Data on crystals that contain copper: minimum optical phonon frequency and formation energy

This table collects the calculated minimum optical phonon frequency and formation energy of 12 crystals that contain copper. All values come from PBE calculations carried out in SIESTA.

| crystal | min. optical phonon at Γ (cm⁻¹) | formation energy (eV/atom) |
|---|---|---|
| CdCuO2 (P-4m2) | 138 | -0.8588 |
| Cu2AgPd (P4/mmm) | 109 | -0.0419 |
| SrMgCuP2 (P3m1) | 107 | -0.6727 |
| Ga2CuPt (P4/mmm) | 63 | -0.2705 |
| Cu3Ag3Sn2 (Pm) | 73 | 0.0684 |
| LiAl2Cu (P-3m1) | 150 | 0.0578 |
| MgCuO2 (P-6m2) | 214 | -1.5948 |
| Al3Cu (P4/mmm) | 91 | -0.0984 |
| CoCu2 (CdI2 type) | 96 | 0.1064 |
| NbCo2Cu (P4/mmm) | 156 | -0.0671 |
| CuMo (P4/mmm) | 160 | 0.2383 |
| NiCu (R-3m) | 125 | 0.0276 |

Judged from this table, minimum optical phonon frequency and formation energy are not related in any obvious manner. Of the crystals listed, CuMo has the highest formation energy (0.2383 eV/atom) and MgCuO2 the lowest formation energy (-1.5948 eV/atom).